# Worked example: mean nearest-neighbour distance, minimum direct gap, ionisation energy and electron affinity of sheets that contain bismuth

The following table collects the mean nearest-neighbour distance, minimum direct gap, ionisation energy and electron affinity for 11 sheets that contain bismuth. Every entry comes from a calculation with r2SCAN+rVV10 in VASP.

```
crystal                       form  mean nearest-neighbour distance (Å)  minimum direct gap (eV)  ionisation energy (eV)  electron affinity (eV)
Ge2Bi2Se5                 2 layers                                2.826                      0.7                     5.5                    4.80
Bi2Se2S                   2 layers                                2.872                      0.9                     5.9                    5.08
BiSbTeSe2                 2 layers                                2.902                      0.9                     5.6                    4.71
Bi2S3                     2 layers                                2.776                      1.1                     6.4                    5.29
BiSbTe2Se             single layer                                3.012                      1.2                     5.3                    4.40
BiSbTe2S              single layer                                2.972                      1.3                     5.3                    4.36
Bi2Te3     turned 180°, Te over Te                                3.097                      1.3                     5.5                    4.36
PbBi2Te4              single layer                                3.130                      1.5                     5.6                    4.30
AgBiP2Se6                 2 layers                                2.327                      1.9                     5.7                    3.96
NbSn2BiO6             single layer                                2.065                      3.1                     5.8                    2.81
Bi2BrClO2             single layer                                2.584                      3.6                     7.6                    4.63
```

Now compare minimum direct gap with electron affinity. On the whole, the crystals with a larger minimum direct gap are the ones whose electron affinity is smaller. A departure from this is found for Bi2BrClO2 and PbBi2Te4. Although the minimum direct gap of Bi2BrClO2 is larger (3.6 eV versus 1.5 eV), its electron affinity is larger (4.63 eV versus 4.30 eV). Of all the crystals listed, Bi2S3 has the largest electron affinity, 5.29 eV, while NbSn2BiO6 has the smallest, 2.81 eV.